### Elastic constant C44, volume per atom and shear modulus of elemental crystals

This table holds calculated elastic constant C44, volume per atom and shear modulus for 7 elemental crystals. The method was r2SCAN+D4, and the program VASP.

```
crystal     C44 (GPa)  volume per atom (Å³)  shear modulus (GPa)
As (Pm-3m)       32.2                  19.5                46.05
Si (Pm-3m)       18.0                  15.9                31.99
Sb (Pm-3m)       13.3                  29.0                27.87
Bi (Pm-3m)        7.5                  34.0                20.51
Ca (fcc)         18.5                  42.8                 9.70
Ba (bcc)          9.5                  64.7                 6.23
K (bcc)           2.7                  75.1                 1.30
```

In general, the volume per atom is smaller where the shear modulus is higher. Compared with Si, As has a higher shear modulus, 46.05 GPa against 31.99 GPa. Its volume per atom, however, is larger: 19.5 Å³ against 15.9 Å³. Of all entries, K has the largest volume per atom (75.1 Å³) and Si the smallest (15.9 Å³).